## Maximum atomic spin moments of crystals that contain iron

Using FLEUR MaX-R8.1 at the PBE level, we obtain the maximum atomic spin moments for 19 crystals that contain iron. The table below summarizes them. The geometries rest on PBEsol, with which we relax each crystal before the calculations reported here. Unlike the other columns, the mean atomic mass requires no calculation, since the formula determines it.

```
crystal	structure	mean atomic mass (u)	max. spin moment of an atom (μB)
Ti2V2Mn2FeCo	P4mm	53	0.65
Fe3Ag	Cu3Au type	69	2.54
FeCo	P3m1	57	2.33
LaFeBiO	P4/nmm	105	2.52
Fe2Co6NiSi3	I4/mmm	51	2.73
MnFeCo2B2	Fmm2	42	1.55
YFe2	P6_3/mmc	67	1.78
YNbFe4	F-43m	68	1.78
BaFe2PbO6	P4/mmm	55	2.87
AlFe2Mo	Heusler	59	0.46
FeSn2	I4/mcm	98	1.69
FeCo2Si	Heusler	50	2.71
Fe4Ni	Fmmm	56	2.36
FeCoNi4Pt6	I4/mmm	127	3.02
MnFePdPt	Pmmm	103	3.44
Fe2AsBr	P-6m2	67	1.82
Fe3Pt2Re3	Amm2	140	1.76
InFe3Ir4	Pmmm	131	3.10
Fe2Ge	P6_3/mmc	61	2.30
```

The maximum atomic spin moment spans a range from 0.46 μB for AlFe2Mo to 3.44 μB for MnFePdPt. The data reveal no systematic link between the maximum atomic spin moment and the mean atomic mass.